Calculated effective hole mass, band gap and effective electron mass are given for 8 crystals that contain sulfur. The calculations used mBJ and were run in VASP. The input structures were relaxed with PBE+D3(BJ) prior to this work. The column of mean atomic mass is included for reference and is determined by composition alone.

```
crystal            hole mass (mₑ)  band gap (eV)  mean atomic mass (u)  electron mass (mₑ)
Sn2Se3S (P3m1)                0.8            1.1                    84               0.355
WMoS4 (R3m)                   0.7            0.9                    68               0.746
SbAsSeSI2 (Pm)                1.2            1.6                    94               0.347
Ga2SeS (P6_3mc)               0.5            2.0                    63               0.557
PtSnS4 (P2/m)                 0.6            1.2                    74               0.552
As2SeSI2 (Pmn2_1)             0.7            1.5                    86               0.294
Hf2SeS3 (P3m1)                0.4            1.2                    89               0.667
BiSbTeSeS (R3m)               0.3            1.0                   114               0.186
```

In these data the effective hole mass is not a useful indicator of the band gap.